I ran r2SCAN calculations in GPAW 26.7.0 for 14 crystals that contain tungsten, and the table collects the resulting minimum direct gaps. The average atomic mass is just a consequence of the composition, so it is not an output of the calculations.

```
crystal   structure  minimum direct gap (eV)  mean atomic mass (u)
WPb3O6        Fm-3m                     0.73                    90
WBi2O6         Cmce                     1.26                    78
InAgW2O8       P2/c                     2.36                    60
WO3            Cmcm                     1.80                    58
WO3          P6/mmm                     1.73                    58
WSnO5            Pm                     1.27                    55
W2TeO9       P4/mmm                     1.91                    53
Sr2WTeO8        I-4                     3.79                    51
W2SiGeO8       Imm2                     0.61                    50
WGeO5          I4mm                     2.63                    48
WMoO6        P4/mmm                     0.57                    47
WMoO6         Fm-3m                     0.49                    47
NaScW2O8        I-4                     3.71                    47
Ti2RuWO8         Cm                     0.57                    42
```

Looking at the minimum direct gap, the range runs from 0.49 eV for WMoO6 (Fm-3m) up to 3.79 eV for Sr2WTeO8. I could not see any consistent connection between the minimum direct gaps and the mean atomic masses in this set. The minimum direct gap is almost identical for WBi2O6 (1.26 eV) and WSnO5 (1.27 eV), while the mean atomic mass is quite different: 78 u against 55 u.